**Table of elastic constant C12 and Poisson's ratio for crystals that contain zirconium**

This table holds the elastic constant C12 and Poisson's ratio of 6 crystals that contain zirconium. The numbers come from revPBE calculations run in SIESTA. Note the difference: the mean atomic mass is not computed. It is fixed by the formula.

| crystal | structure | C12 (GPa) | Poisson's ratio | mean atomic mass (u) |
|---|---|---|---|---|
| ZrO2 | rutile | 168 | 0.2943 | 41.07 |
| Zr4HfN5 | I4/m | 135 | 0.2479 | 61.34 |
| ZrTiC2 | P4/mmm | 125 | 0.2045 | 40.78 |
| BaZrO3 | cubic perovskite | 72 | 0.2354 | 55.31 |
| ZrC | rock salt | 100 | 0.1998 | 51.62 |
| ZrHfN2 | P4/mmm | 187 | 0.2512 | 74.43 |

ZrO2 has the highest Poisson's ratio in the table, with 0.2943. ZrC has the lowest Poisson's ratio, with 0.1998. Crystals with a higher elastic constant C12 tend to have a higher Poisson's ratio as well. The trend is not strict. For ZrTiC2 the elastic constant C12 is 125 GPa, for BaZrO3 it is 72 GPa. So ZrTiC2 has the higher elastic constant C12. But the Poisson's ratio of ZrTiC2 (0.2045) is lower than that of BaZrO3 (0.2354).